Here we turn to 13 crystals of space group Fmmm. Their net spin moment per atom and band gap on the k-point mesh, as listed in the table, come from calculations with PBE+U performed in VASP 6.6.1. A gap below 0.1 eV counts as zero.

```
crystal      net moment per atom (μB)  gap on the k-point mesh (eV)
Sr4Sc2Co2O9                      0.00                          2.59
Sr2CaNi3O6                       0.00                          1.93
Sr4In2Co2O9                      0.00                          1.83
Ba4In2Fe2O9                      0.00                          1.68
Ba2LaFe3O7                       0.08                          1.25
Li2V3O7                          0.25                          1.04
Ba2Co3AgO6                       0.00                          1.02
Eu3Fe2Rh6B6                      1.22                          0.00
Gd2AgGe3                         0.00                          0.00
SrEu2Rh8B6                       0.82                          0.00
Eu3Rh8C6                         1.24                          0.00
Gd3Ru8B2C4                       1.25                          0.00
Sr4V2Mn2O9                       0.35                          0.00
```

Splitting the table, one finds a mean net spin moment per atom of 1.10 μB among the 3 crystals that contain boron and of 0.19 μB among the others. The table shows a general tendency for the band gap on the k-point mesh to decrease with increasing net spin moment per atom, even if individual crystals depart from it. The tendency is not without exceptions. Thus Li2V3O7 has a larger net spin moment per atom than Gd2AgGe3 (0.25 μB against 0.00 μB), yet its band gap on the k-point mesh is larger: 1.04 eV compared with 0.00 eV.